### Band gap, elastic constant C33, elastic constant C44 and Young's modulus across crystals that contain lithium

For 6 crystals that contain lithium, we calculated the band gap, elastic constant C33, elastic constant C44 and Young's modulus. The calculations used PBEsol and were carried out in VASP 6.6.1.

```
crystal     structure  band gap (eV)  C33 (GPa)  C44 (GPa)  Young's modulus (GPa)
Li4CuAuSb2        R3m            0.0        137      24.33                  74.35
Li3NbTe3Se        R3m            1.5         13       7.64                   9.88
Li3As        P6_3/mmc            0.5         95      22.18                  73.69
LiCu2          P6/mmm            0.0        213       4.07                  62.39
Li2CuP       P6_3/mmc            0.0         99      33.91                 118.14
LiIrS2          P-3m1            1.1         89      31.66                 114.98
```

There is a clear tendency here. The band gap is usually smaller when the elastic constant C33 is higher. Split the table in two. The 3 crystals that contain copper average 0.0 eV in band gap, and the remaining ones average 1.0 eV. Band gaps from PBEsol typically fall short of measured values.